**Tabulated substitution energy, density of states near the Fermi level and change in volume per atom for aluminium-doped crystals**

Here we turn to 13 aluminium-doped crystals. Their substitution energy, density of states near the Fermi level and change in volume per atom, as listed in the table, come from calculations with PBEsol performed in the unnamed plane-wave code.

```
crystal   crystal structure                      defect  substitution energy (eV)  DOS within 0.4 eV of the Fermi level (states/eV per atom)  change in volume (%)
W2B                  I4/mcm  Al-doped, cell of 24 atoms                       2.3                                                      0.556                   2.9
Nb3In                 Pm-3n  Al-doped, cell of 32 atoms                      −0.7                                                      1.286                  −0.7
TiNiSi                 Pnma  Al-doped, cell of 24 atoms                       1.6                                                      0.592                   1.1
WSiGe                  I4mm  Al-doped, cell of 27 atoms                       0.0                                                      0.214                   0.5
Th8Cd3Cu               P422  Al-doped, cell of 24 atoms                      −0.5                                                      1.179                  −0.6
ZrB2                 P6/mmm  Al-doped, cell of 24 atoms                       3.4                                                      0.110                   4.6
SrPt3P               P4/nmm  Al-doped, cell of 30 atoms                       0.1                                                      0.407                   0.2
NiPdSiGe                 Pm  Al-doped, cell of 32 atoms                      −0.5                                                      0.283                  −0.2
Fe2CoPd              P4/mmm  Al-doped, cell of 32 atoms                      −1.5                                                      0.813                   0.3
CoPdSi                P-62m  Al-doped, cell of 27 atoms                       1.0                                                      0.809                   0.8
CdSnSb2                 R3m  Al-doped, cell of 28 atoms                      −0.1                                                      0.239                  −1.5
Si3Ge4C3                R3m  Al-doped, cell of 30 atoms                      −1.0                                                      0.205                   0.1
TaW2C                  R-3m  Al-doped, cell of 28 atoms                      −0.5                                                      0.508                  −0.8
```

Within this set, Al-doped ZrB2 shows the highest substitution energy and Al-doped Fe2CoPd the lowest. The table shows a general tendency for the change in volume per atom to rise with the substitution energy, even if individual crystals depart from it. The tendency is not without exceptions. Thus Al-doped CdSnSb2 has a higher substitution energy than Al-doped Fe2CoPd (−0.1 eV against −1.5 eV), yet its change in volume per atom is smaller: −1.5 % compared with 0.3 %. All defects considered here are neutral. Their energies are given for atoms exchanged with the pure elements.